Table of outward shift of the neighbours and defect formation energy for point defects in crystals that contain silicon

Table 1 lists the outward shift of the neighbours and defect formation energy of 9 point defects in crystals that contain silicon. I calculated all values with PET-OMat-S in UPET.

```
crystal     crystal structure                                                defect  mean outward shift of neighbours (Å)  defect formation energy (eV)
Si2Ge5C                  P3m1      C-on-Si antisite (site 1 of 2), cell of 32 atoms                                  -0.3                          1.65
NiPtSi2                Pmc2_1                   Pt-on-Ni antisite, cell of 32 atoms                                   0.1                         -0.29
Si7Sn                    Amm2                   Si-on-Sn antisite, cell of 32 atoms                                  -0.2                         -0.78
ZrTiPd2Si4                 Pm            Si vacancy (site 2 of 4), cell of 31 atoms                                  -0.1                          0.84
SiGe                     P3m1           Ge vacancy (next to 4 Ge), cell of 23 atoms                                  -0.2                          2.38
TiIrSi                   Pnma                          Ir vacancy, cell of 23 atoms                                  -0.1                          2.90
Mg2SiGeO6                  R3                          Ge vacancy, cell of 39 atoms                                   0.2                          9.89
SiSn                     Ama2  Sn vacancy (next to 2 Si and 2 Sn), cell of 47 atoms                                   0.0                          0.27
TiSiC2                   P3m1      C-on-Si antisite (site 2 of 4), cell of 48 atoms                                  -0.3                          4.17
```

Across this set, the outward shift of the neighbours does not follow the defect formation energy in any clear way. All defects are neutral, and their energies refer to atoms exchanged with the pure elements.